# Table of crystals of four elements with density, formation energy and mean nearest-neighbour distance

I computed density, formation energy and mean nearest-neighbour distance for 15 crystals of four elements with PBEsol, using Quantum ESPRESSO. The results are in the table. The mean atomic mass follows from the formula alone.

```
crystal             density (g/cm³)  formation energy (eV/atom)  mean atomic mass (u)  mean nearest-neighbour distance (Å)
MgTiB2O6 (R-3)                  3.5                       -2.77                  19.0                                 1.51
Sc2AsPO8 (I-4m2)                4.0                       -2.64                  27.0                                 1.72
W2MoTeO12 (P1)                  6.1                       -1.77                  49.0                                 1.83
Cd2WMoO8 (P2)                   7.0                       -1.84                  52.7                                 1.90
Ca2TiCoO6 (P4/mmm)              4.4                       -2.51                  28.3                                 2.01
SrNiCO2 (P4/mmm)                5.5                       -0.59                  38.1                                 2.05
LiVSO (R3m)                     4.0                       -1.64                  26.5                                 2.09
Ti2MoCN2 (P3m1)                 6.7                       -1.22                  38.6                                 2.10
Ga2InHg3C3 (P-62m)              9.5                        0.73                  99.1                                 2.14
Al2InP2N (Pm)                   3.7                       -0.45                  40.8                                 2.15
Mn2Ni4HgSi (R-3m)               9.8                       -0.16                  71.7                                 2.38
InTlCu2Se4 (I-4)                6.4                       -0.30                  95.3                                 2.45
GaIn4Sb2P3 (Imm2)               5.2                       -0.12                  86.5                                 2.59
WMo2Si2Ge4 (C2/m)               9.3                       -0.28                  80.3                                 2.62
BaMgTeSe (R3m)                  5.1                       -1.39                  92.1                                 3.00
```

- Of all entries, Ga2InHg3C3 has the highest formation energy (0.73 eV/atom) and MgTiB2O6 the lowest (-2.77 eV/atom).
- The mean nearest-neighbour distance and the formation energy tend to rise together in this table.
- BaMgTeSe and Ga2InHg3C3 go against this. BaMgTeSe has the larger mean nearest-neighbour distance (3.00 Å against 2.14 Å), yet its formation energy is lower: -1.39 eV/atom against 0.73 eV/atom.
- Ca2TiCoO6 and SrNiCO2 have nearly the same mean nearest-neighbour distance, 2.01 Å and 2.05 Å, but clearly different formation energies: -2.51 eV/atom and -0.59 eV/atom.